Below are maximum atomic spin moment and maximum gap near the Fermi level for 12 point defects in crystals that contain oxygen, as obtained from calculations with r2SCANh in the unnamed plane-wave code. All structures were first relaxed with PBE and then used as input.

| crystal | crystal structure | defect | max. spin moment of an atom (μB) | max. gap near the Fermi level (eV) |
|---|---|---|---|---|
| BaTiO3 | P4mm | Ba vacancy, cell of 39 atoms | 0.163 | 2.3 |
| Al2O3 | C2/m | 12.5% Ge | 0.175 | 2.6 |
| Sc2TaNbO8 | P2 | Cu interstitial, cell of 25 atoms | 0.204 | 1.9 |
| SrWO4 | I4_1/amd | 25% V | 0.257 | 3.9 |
| MgZnO2 | P3m1 | Ag-doped, cell of 36 atoms | 0.282 | 2.1 |
| Mg2SiO4 | spinel | Ag-doped, cell of 56 atoms | 0.411 | 4.2 |
| GaBiO3 | R3c | 16.7% N | 0.516 | 2.0 |
| Zn2Al3InO8 | Cm | Al vacancy (site 2 of 3), cell of 27 atoms | 0.581 | 2.7 |
| NaNbO3 | R3c | N-doped, cell of 30 atoms | 0.605 | 1.0 |
| BaSr2MgGe2O8 | P-3m1 | N-doped, cell of 28 atoms | 0.636 | 3.3 |
| Sc2O3 | R-3c | N-doped, cell of 40 atoms | 0.674 | 2.5 |
| ZrHfTi2O8 | I-4 | Ti vacancy (site 1 of 2), cell of 23 atoms | 0.750 | 2.1 |

The maximum atomic spin moment ranges from 0.163 μB for the Ba vacancy in BaTiO3 to 0.750 μB for the Ti vacancy in ZrHfTi2O8. Maximum atomic spin moment and maximum gap near the Fermi level show no consistent connection in these data.